### Table of Fermi velocities for a set of crystals of space group R-3m

Using CP2K with rev-vdW-DF2, we computed the Fermi velocities for a set of 7 crystals of space group R-3m, listed in the table that follows. We took structures that had already been relaxed with PBE. The column with the mean atomic mass needs no calculation, since it follows from the chemical formula.

| crystal | mean atomic mass (u) | mean Fermi velocity (×10⁵ m/s) |
|---|---|---|
| ScNbC2 | 40.47 | 5.5 |
| Cd2PI | 95.67 | 5.2 |
| HfNbC2 | 73.85 | 6.3 |
| Cd2SbI | 118.37 | 6.9 |
| Cd2AsI | 106.66 | 5.8 |
| AlInBi2 | 139.94 | 8.4 |
| TiTaSi2 | 71.25 | 4.0 |

There is a general tendency for a higher Fermi velocity to come with a higher mean atomic mass, with some exceptions. Compare Cd2PI with ScNbC2: the mean atomic mass is higher for Cd2PI (95.67 u against 40.47 u), while the Fermi velocity is lower (5.2 ×10⁵ m/s against 5.5 ×10⁵ m/s). Moving down a group changes the Fermi velocity in a steady upward way here: Cd2PI 5.2 ×10⁵ m/s, Cd2AsI 5.8 ×10⁵ m/s, Cd2SbI 6.9 ×10⁵ m/s.